# A table of lattice parameter a and density for crystals of space group P6/mmm that contain silicon

To get a feel for how such data can be read, we start from a table of 10 crystals of space group P6/mmm that contain silicon. Their lattice parameter a and density were calculated with PBEsol in the unnamed plane-wave code. The values of mean atomic mass are not outcomes of the calculations but follow from the formula of each crystal.

| crystal | mean atomic mass (u) | a (Å) | density (g/cm³) |
|---|---|---|---|
| MgCo6Si6 | 42.03 | 4.85 | 6.032 |
| LaPrZn6Si4 | 65.37 | 5.46 | 6.287 |
| YSi2 | 48.36 | 4.07 | 4.319 |
| Pd6MoSi6 | 69.46 | 5.33 | 7.960 |
| Si2Sn | 58.29 | 4.17 | 4.959 |
| Co6MoSi6 | 47.54 | 4.78 | 6.994 |
| MoSi2 | 50.71 | 4.29 | 6.171 |
| LaIr3Si2 | 128.62 | 5.59 | 12.911 |
| Ni6MoSi6 | 47.43 | 4.82 | 6.827 |
| BaSi2 | 64.50 | 4.09 | 4.438 |

As a rule of thumb for this table, a higher density mostly comes with a larger lattice parameter a, even if not every pair of crystals follows it. The comparison of Co6MoSi6 with MgCo6Si6 goes against the trend. Although Co6MoSi6 has the higher density of the two, 6.994 g/cm³ rather than 6.032 g/cm³, its lattice parameter a is smaller: 4.78 Å against 4.85 Å. Of all the crystals listed, LaIr3Si2 has the largest lattice parameter a (5.59 Å) and YSi2 the smallest (4.07 Å). LaPrZn6Si4 and MoSi2 are close in density, at 6.287 g/cm³ and 6.171 g/cm³, but they differ clearly in lattice parameter a, which is 5.46 Å for LaPrZn6Si4 and 4.29 Å for MoSi2.